## Results for crystals that contain gallium: maximum zone-centre phonon frequency without LO shift, density, Fermi velocity and volume per atom

The table lists maximum zone-centre phonon frequency without LO shift, density, Fermi velocity and volume per atom for 9 crystals that contain gallium, calculated with PBEsol in VASP 6.6.1.

```
crystal     structure  max. phonon at Γ, no LO shift (cm⁻¹)  density (g/cm³)  mean Fermi velocity (×10⁵ m/s)  volume per atom (Å³)
GaAgO2           P3m1                                 717.6             6.61                           1.320                 13.17
V2GaC            R-3m                                 731.0             6.51                           3.220                 11.72
ThGa2          P6/mmm                                 266.4             9.54                           4.608                 21.55
MnGa           P4/mmm                                 273.3             8.10                           5.170                 12.77
HfGaAu2       Heusler                                 121.1            15.25                           7.974                 17.48
NaGa2          I4/mmm                                 178.5             4.61                           9.675                 19.52
Ga2Pt    antifluorite                                 170.3            10.71                          10.499                 17.29
Ga2Au    antifluorite                                 150.3             9.92                          11.291                 18.77
GaIn        CsCl type                                 106.0             6.98                          14.347                 21.96
```

Of all entries, GaIn has the highest Fermi velocity, 14.347 ×10⁵ m/s, and GaAgO2 the lowest, 1.320 ×10⁵ m/s. In general, where the Fermi velocity is higher, the maximum zone-centre phonon frequency without LO shift is lower. Ga2Pt and HfGaAu2 deviate from this tendency. Ga2Pt has the higher Fermi velocity of the two (10.499 ×10⁵ m/s against 7.974 ×10⁵ m/s), yet its maximum zone-centre phonon frequency without LO shift is higher than that of HfGaAu2 (170.3 cm⁻¹ against 121.1 cm⁻¹).